## Table of surface energy, minimum direct gap, mean nearest-neighbour distance and electron affinity: films that contain sulfur

This table covers 12 films that contain sulfur. Their surface energy, minimum direct gap, mean nearest-neighbour distance and electron affinity come from PBE calculations run in GPAW 26.7.0.

| crystal | crystal structure | film | surface energy (J/m²) | minimum direct gap (eV) | mean nearest-neighbour distance (Å) | electron affinity (eV) |
|---|---|---|---|---|---|---|
| Mg3Cd3Te2SeS3(10-10) | P31m | 19.5 Å | 0.2 | 1.5 | 2.537 | 4.4 |
| GeSnS2(010) | Cm | 5.9 Å | 0.3 | 1.1 | 2.440 | 4.0 |
| ZnCd2S3(100) | I-4m2 | 4.1 Å | 0.3 | 2.2 | 2.377 | 3.8 |
| Na2SO4(001) | Fddd | 9.4 Å | 0.3 | 4.7 | 1.745 | 2.3 |
| CdSnS3(11-20) | R-3 | 13.2 Å | 0.3 | 0.9 | 2.503 | 5.5 |
| MgZnSeS(11-20) | P3m1 | 4.1 Å | 0.3 | 3.1 | 2.334 | 3.2 |
| CdS(110) | zinc blende | 12.6 Å | 0.4 | 1.5 | 2.515 | 4.5 |
| BaSeS(010) | Cc | 4.9 Å | 0.4 | 1.7 | 2.523 | 3.6 |
| CdZnS2(11-20) | R3m | 6.0 Å | 0.4 | 2.0 | 2.354 | 4.0 |
| Zn2BeTeS2(010) | Imm2 | 7.8 Å | 0.4 | 1.5 | 2.283 | 3.3 |
| Ga2S3(010) | Cc | 13.1 Å | 0.4 | 1.7 | 2.269 | 4.4 |
| In2CS(11-20) | R3m | 7.7 Å | 0.7 | 0.7 | 2.259 | 4.4 |

The largest electron affinity in the table belongs to CdSnS3(11-20), at 5.5 eV, and the smallest to Na2SO4(001), at 2.3 eV. Where the minimum direct gap is larger, the electron affinity is usually smaller. The tendency fails for CdZnS2(11-20) and Zn2BeTeS2(010). Although CdZnS2(11-20) has the larger minimum direct gap, 2.0 eV against 1.5 eV, its electron affinity of 4.0 eV is larger than the 3.3 eV of Zn2BeTeS2(010). Averaged over the 5 crystals that contain cadmium, the electron affinity is 4.4 eV, against 3.6 eV for the rest.